Calculated band gap and ionisation energy of films with (11-20) faces

In the table, 12 films with (11-20) faces appear with their band gap and ionisation energy. Each value was calculated with LDA in GPAW. We took the crystal structures as previously relaxed with PBE.

```
crystal         crystal structure    film  band gap (eV)  ionisation energy (eV)
GaAlN2(11-20)                P3m1   6.3 Å          2.171                     6.2
CdZnS2(11-20)                 R3m   8.0 Å          1.821                     6.3
BN(11-20)                wurtzite  11.5 Å          3.873                     7.0
GaInSb2(11-20)                R3m  11.4 Å          0.418                     4.6
TiHgN2(11-20)                P3m1   3.4 Å          1.593                     4.8
NaInF4(11-20)                R-3m   7.8 Å          3.924                     8.5
GaInAsN(11-20)               P3m1   5.7 Å          0.342                     5.4
Al2O3(11-20)                  R-3   9.7 Å          3.566                     7.7
ZnBeO2(11-20)                P3m1   8.9 Å          2.348                     6.3
AlGaAsN(11-20)               P3m1   7.1 Å          0.845                     5.0
AgInTe2(11-20)                R3m   9.3 Å          0.441                     5.1
KNaCl2(11-20)                R-3m   6.4 Å          3.943                     6.0
```

As a rule, though not without exceptions, the crystals with the larger band gap were also those with the higher ionisation energy. One exception was TiHgN2(11-20). Its band gap of 1.593 eV was larger than the 0.342 eV of GaInAsN(11-20), but its ionisation energy of 4.8 eV was lower than the 5.4 eV of GaInAsN(11-20).